### Computed band gap, lattice parameter b and lattice parameter a for a set of crystals of space group Ibam

The following table reports calculated band gap, lattice parameter b and lattice parameter a for 7 crystals of space group Ibam, obtained with vdW-DF-cx in SIESTA. Unlike the other columns, the mean atomic mass does not result from the calculations and is obtained from the formula alone.

<table>
<tr><th>crystal</th><th>band gap (eV)</th><th>mean atomic mass (u)</th><th>b (Å)</th><th>a (Å)</th></tr>
<tr><td>GeSe</td><td>0.000</td><td>75.80</td><td>11.58</td><td>8.6999</td></tr>
<tr><td>GeSe2</td><td>0.520</td><td>76.86</td><td>9.23</td><td>6.0882</td></tr>
<tr><td>SnSe2</td><td>0.828</td><td>92.22</td><td>9.45</td><td>6.1033</td></tr>
<tr><td>SiSe2</td><td>1.600</td><td>62.01</td><td>9.41</td><td>6.0080</td></tr>
<tr><td>Ba2I2O</td><td>3.353</td><td>108.89</td><td>13.97</td><td>7.3951</td></tr>
<tr><td>Ba2Br2O</td><td>3.455</td><td>90.09</td><td>13.12</td><td>7.1442</td></tr>
<tr><td>Ba2Cl2O</td><td>3.719</td><td>72.31</td><td>12.39</td><td>7.1325</td></tr>
</table>

The lattice parameter a ranges from 6.0080 Å for SiSe2 to 8.6999 Å for GeSe. The lattice parameter a and the lattice parameter b are positively correlated: where the lattice parameter a is larger, the lattice parameter b is usually larger too. Comparing GeSe and Ba2Br2O shows a deviation from this behaviour, since GeSe combines a larger lattice parameter a (8.6999 Å against 7.1442 Å) with a lattice parameter b that is smaller (11.58 Å against 13.12 Å).